The table below lists the density, density of states near the Fermi level and maximum atomic spin moment of 13 crystals that contain manganese, all calculated with PBE in CP2K 2026.2.

\begin{tabular}{lrrrr}
\hline
crystal & structure & density (g/cm³) & DOS within 0.2 eV of the Fermi level (states/eV per atom) & max. spin moment of an atom (μB) \\
\hline
MnFeB8 & C2/m & 4.47 & 0.12 & 0.57 \\
MnS2 & Pnnm & 4.53 & 0.28 & 1.55 \\
MnAl & P4/mmm & 5.04 & 0.54 & 2.68 \\
VMnO4 & Cmmm & 4.80 & 0.33 & 3.14 \\
MnFe2Pt & I4/mmm & 11.08 & 0.74 & 3.59 \\
MnNi2Si & Heusler & 7.15 & 0.65 & 3.67 \\
MnO & P4\_2/mmc & 4.91 & 0.48 & 3.72 \\
MnCo2RuPb2 & P-3m1 & 11.73 & 0.55 & 3.83 \\
MnGaNiPt & F-43m & 11.33 & 0.63 & 3.97 \\
MnPd & CsCl type & 8.73 & 0.51 & 4.34 \\
MnAuSn & half-Heusler & 9.35 & 0.30 & 4.44 \\
Mn2TeO & P3m1 & 5.26 & 0.54 & 4.75 \\
MnCrSe2 & P4/mmm & 5.55 & 0.41 & 4.80 \\
\hline
\end{tabular}

Among these crystals, MnCo2RuPb2 has the highest density (11.73 g/cm³). The lowest value, 4.47 g/cm³, is found for MnFeB8. One trend stands out: when the density of states near the Fermi level is higher, the density is in most cases higher too. Not every pair follows it. Compare MnAl and MnAuSn: the density of states near the Fermi level of MnAl is 0.54 states/eV per atom, that of MnAuSn is 0.30 states/eV per atom, but for the density we find 5.04 g/cm³ for MnAl and 9.35 g/cm³ for MnAuSn, so the density of MnAl is lower.